The table lists 6 crystals of space group Pmma that contain molybdenum with their mean nearest-neighbour distance, density and formation energy. All values were calculated with PBEsol in VASP 6.6.1.

```
crystal	mean nearest-neighbour distance (Å)	density (g/cm³)	formation energy (eV/atom)
IrMoO5	1.906	7.67	-1.3963
VMoN2	2.089	7.94	-0.9533
NbMoN2	2.182	8.84	-0.9477
Ti2TaVMo2	2.680	9.00	0.0937
TiCo4Mo	2.422	9.01	-0.1697
AgMo	2.661	10.72	0.4799
```

Of all crystals here, AgMo has the highest density. Its value is 10.72 g/cm³. The lowest density belongs to IrMoO5, with 7.67 g/cm³. Crystals with a higher formation energy mostly have a higher density as well. There are exceptions. Compare Ti2TaVMo2 and TiCo4Mo: formation energy 0.0937 eV/atom and -0.1697 eV/atom, density 9.00 g/cm³ and 9.01 g/cm³. Here the crystal with the higher formation energy has the lower density, against the trend.